Mean nearest-neighbour distances in crystals with the fluorite structure

Here we compare mean nearest-neighbour distances for 9 crystals with the fluorite structure. The values come from calculations with r2SCAN, run in VASP 6.6.1. The calculations do not give the mean atomic mass. It follows directly from the formula.

| crystal | mean atomic mass (u) | mean nearest-neighbour distance (Å) |
|---|---|---|
| CeO2 | 57.37 | 2.3537 |
| TaAl2 | 78.30 | 2.6995 |
| HfS2 | 80.87 | 2.6849 |
| VH2 | 17.65 | 1.8147 |
| WSi2 | 80.00 | 2.5362 |
| AuBi2 | 204.98 | 3.0425 |
| PtGe2 | 113.45 | 2.6044 |
| GeO2 | 34.88 | 2.0568 |
| CaO2 | 24.03 | 2.3771 |

Mean nearest-neighbour distance spans from 1.8147 Å for VH2 to 3.0425 Å for AuBi2. So AuBi2 has the largest mean nearest-neighbour distance and VH2 the smallest mean nearest-neighbour distance. Crystals with a higher mean atomic mass mostly have a larger mean nearest-neighbour distance as well. The trend is not strict. PtGe2 goes against this. Its mean atomic mass is higher than that of TaAl2, 113.45 u against 78.30 u. Yet its mean nearest-neighbour distance is smaller: 2.6044 Å against 2.6995 Å.